Calculated electron affinity, ionisation energy and minimum direct gap of films with (100) faces

Listed here are 13 films with (100) faces together with their electron affinity, ionisation energy and minimum direct gap, as calculated in VASP at the PBE level. Structural relaxation was carried out separately, with PBEsol, before these values were calculated.

| crystal | crystal structure | film | electron affinity (eV) | ionisation energy (eV) | minimum direct gap (eV) |
|---|---|---|---|---|---|
| In3SbAs2(100) | I-4m2 | 8.9 Å | 3.969 | 4.7 | 0.7 |
| GePbSeS(100) | Pmn2_1 | 8.0 Å | 3.686 | 4.6 | 0.9 |
| Si3Sn(100) | Pmma | 7.9 Å, H-capped | 3.712 | 4.7 | 1.0 |
| SiGeO4(100) | Pmn2_1 | 8.3 Å | 5.681 | 6.9 | 1.2 |
| Si5Ge(100) | Imm2 | 7.7 Å, H-capped | 3.529 | 4.7 | 1.2 |
| Si3Ge(100) | Fmm2 | 7.8 Å, H-capped | 3.524 | 4.8 | 1.4 |
| RbNaLi2O2(100) | Pmn2_1 | 6.9 Å | 1.481 | 2.9 | 1.4 |
| MgZn4S5(100) | I-4 | 12.8 Å | 4.307 | 6.0 | 1.7 |
| GeO2(100) | Pbcn | 8.7 Å | 6.581 | 8.4 | 1.9 |
| SiGe5(100) | Imm2 | 4.0 Å, H-capped | 2.957 | 4.9 | 2.1 |
| TaNO(100) | C2/m | 18.7 Å | 4.582 | 6.8 | 2.3 |
| BaBiBrO2(100) | I4mm | 4.1 Å | 2.724 | 5.5 | 2.8 |
| PbBr2(100) | rutile | 17.6 Å | 3.942 | 6.5 | 2.8 |

There is a broad tendency for the electron affinity and the ionisation energy to rise together, with some exceptions. Compare In3SbAs2(100) and BaBiBrO2(100): the electron affinity is larger for In3SbAs2(100) (3.969 eV as opposed to 2.724 eV), yet the ionisation energy of In3SbAs2(100) is lower, at 4.7 eV against 5.5 eV. Likewise, GePbSeS(100) has a larger electron affinity than SiGe5(100) (3.686 eV and 2.957 eV respectively), although its ionisation energy, 4.6 eV, is lower than the 4.9 eV found for SiGe5(100). The ionisation energy ranges from 2.9 eV for RbNaLi2O2(100) to 8.4 eV for GeO2(100).